## Band gap, mean nearest-neighbour distance and density of states near the Fermi level of single layers that contain oxygen from calculation

The band gap, mean nearest-neighbour distance and density of states near the Fermi level in this table belong to 9 single layers that contain oxygen and result from calculations with PBEsol in GPAW 26.7.0.

\begin{tabular}{lrrr}
\hline
crystal & band gap (eV) & mean nearest-neighbour distance (Å) & DOS within 0.2 eV of the Fermi level (states/eV per atom) \\
\hline
MoTeO6 & 0.000 & 1.8129 & 0.65 \\
CdWMoO6 & 0.000 & 1.8896 & 0.38 \\
FeCuO4 & 0.000 & 1.8414 & 0.35 \\
NbWO4 & 0.000 & 2.0228 & 0.33 \\
Sr2CoI2O2 & 0.000 & 2.5336 & 0.80 \\
TaNbO4 & 0.000 & 2.0175 & 0.55 \\
TiVO4 & 0.000 & 1.9403 & 0.57 \\
FeRhO4 & 0.000 & 1.8988 & 0.87 \\
VO2 & 0.000 & 1.9354 & 0.54 \\
\hline
\end{tabular}

The mean nearest-neighbour distance is largest for Sr2CoI2O2, at 2.5336 Å, and smallest for MoTeO6, at 1.8129 Å. In this table the density of states near the Fermi level does not follow the mean nearest-neighbour distance in any clear way. Compare CdWMoO6 with FeRhO4. Their mean nearest-neighbour distances almost match, at 1.8896 Å and 1.8988 Å, while their densities of states near the Fermi level differ clearly, at 0.38 states/eV per atom and 0.87 states/eV per atom.